Lattice parameter c, density and band gap for a set of crystals of space group R3

This table summarizes lattice parameter c, density and band gap of 7 crystals of space group R3, as computed at the r2SCAN+SOC level with the unnamed plane-wave code. The formula alone determines the mean atomic mass listed in the table.

| crystal | c (Å) | density (g/cm³) | band gap (eV) | mean atomic mass (u) |
|---|---|---|---|---|
| LiTi2BiO6 | 13.694 | 5.898 | 2.96 | 41 |
| Ga7Sb3As4 | 10.154 | 5.429 | 0.46 | 82 |
| Ga7Sb3P4 | 9.929 | 4.925 | 1.18 | 70 |
| Li7BiO6 | 15.048 | 4.294 | 2.75 | 25 |
| Li7TaO6 | 14.571 | 4.224 | 4.97 | 23 |
| Li7SbO6 | 14.513 | 3.445 | 4.57 | 19 |
| Li7NbO6 | 14.575 | 3.080 | 4.26 | 17 |

In general, mean atomic mass falls as lattice parameter c rises in this set. This does not hold for Li7BiO6 and Li7SbO6: Li7BiO6 has the larger lattice parameter c (15.048 Å against 14.513 Å), but its mean atomic mass is higher (25 u against 19 u). Among all entries, Li7BiO6 has the largest lattice parameter c at 15.048 Å, while Ga7Sb3P4 has the smallest at 9.929 Å.